Here are 9 tellurium vacancies, each with its gap between filled and empty levels, defect formation energy, outward shift of the neighbours and maximum shift of a host atom. None of these numbers is measured. They come from PBE+D3(BJ) calculations that I ran in Quantum ESPRESSO 7.5.

| crystal | crystal structure | defect | gap between filled and empty levels (eV) | defect formation energy (eV) | mean outward shift of neighbours (Å) | max. shift of a host atom (Å) |
|---|---|---|---|---|---|---|
| BiSb3Te6 | R3m | Te vacancy (site 6 of 6), cell of 29 atoms | 0.17 | 1.87 | −0.15 | 0.331 |
| Bi5SbTe5Se | P3m1 | Te vacancy (site 1 of 5), cell of 35 atoms | 0.02 | 1.72 | −0.12 | 0.168 |
| PbBi4Te7 | P-3m1 | Te vacancy (site 3 of 4), cell of 35 atoms | 0.39 | 1.86 | −0.21 | 0.219 |
| GaIn3Te2Se2 | P3m1 | Te vacancy (site 1 of 2), cell of 31 atoms | 0.16 | 1.62 | −0.36 | 0.385 |
| Te | P3_121 | Te vacancy, cell of 26 atoms | 0.00 | 1.05 | −0.22 | 0.225 |
| Bi3SbTe6 | R3m | Te vacancy (site 4 of 6), cell of 29 atoms | 0.37 | 1.61 | −0.22 | 0.242 |
| Ga2In2TeSe3 | P3m1 | Te vacancy, −3% biaxial strain in the (0001) plane, cell of 31 atoms | 0.51 | 0.45 | −0.35 | 0.365 |
| BiSbTe3 | R-3m | Te vacancy (next to 6 Sb), cell of 29 atoms | 0.02 | 1.99 | −0.12 | 0.126 |
| Bi2Te3 | R-3m | Te vacancy (6-fold site), −2.25% biaxial strain in the (0001) plane, cell of 34 atoms | 0.00 | 1.52 | −0.16 | 0.174 |

The maximum shift of a host atom and the outward shift of the neighbours largely move against each other: the larger the one, the smaller the other, as a rule. The Te vacancy in BiSb3Te6 and the Te vacancy in PbBi4Te7 break the pattern. With 0.331 Å, the Te vacancy in BiSb3Te6 has the larger maximum shift of a host atom (against 0.219 Å for the Te vacancy in PbBi4Te7), while its outward shift of the neighbours of −0.15 Å is larger than the −0.21 Å of the Te vacancy in PbBi4Te7. The 6 crystals that contain bismuth average 0.210 Å in maximum shift of a host atom. The remaining ones average 0.325 Å. The Te vacancy in GaIn3Te2Se2 has the largest maximum shift of a host atom here (0.385 Å), while the Te vacancy in BiSbTe3 sits at the other end with 0.126 Å. The defects carry no charge, and their energies refer to atoms exchanged with the pure elements.